All values in the following table come from PBEsol calculations in VASP 6.6.1 and give the volume per atom, density of states near the Fermi level and formation energy of 10 crystals of four elements.

<table>
<tr><th>crystal</th><th>structure</th><th>volume per atom (Å³)</th><th>DOS within 0.2 eV of the Fermi level (states/eV per atom)</th><th>formation energy (eV/atom)</th></tr>
<tr><td>Cu2HgSbS4</td><td>I-42m</td><td>21.47</td><td>0.41</td><td>−0.185</td></tr>
<tr><td>TiRuSb2O6</td><td>C2/m</td><td>12.39</td><td>0.34</td><td>−1.434</td></tr>
<tr><td>AlCdAuS4</td><td>R3m</td><td>20.81</td><td>0.44</td><td>−0.374</td></tr>
<tr><td>In2CoNiBi2</td><td>R3m</td><td>20.98</td><td>0.70</td><td>0.030</td></tr>
<tr><td>MnNiPdPt</td><td>P2/m</td><td>13.51</td><td>0.77</td><td>−0.099</td></tr>
<tr><td>ZrVMoSi6</td><td>P2</td><td>13.98</td><td>0.37</td><td>−0.562</td></tr>
<tr><td>TaW2MoP4</td><td>Cm</td><td>14.52</td><td>0.43</td><td>−0.679</td></tr>
<tr><td>YTlSn2O6</td><td>I-42m</td><td>13.05</td><td>0.03</td><td>−1.930</td></tr>
<tr><td>BaNiPdAs2</td><td>I-4m2</td><td>20.48</td><td>0.70</td><td>−0.680</td></tr>
<tr><td>BaPd2TeC</td><td>P4mm</td><td>20.60</td><td>0.40</td><td>−0.093</td></tr>
</table>

Crystals with a higher formation energy mostly have a larger volume per atom as well, although the trend is not strict. MnNiPdPt and BaNiPdAs2 break the pattern: MnNiPdPt has the higher formation energy of the two (−0.099 eV/atom versus −0.680 eV/atom), and still its volume per atom (13.51 Å³) is smaller than that of BaNiPdAs2 (20.48 Å³). The largest volume per atom in the table belongs to Cu2HgSbS4 (21.47 Å³), and the smallest to TiRuSb2O6 (12.39 Å³).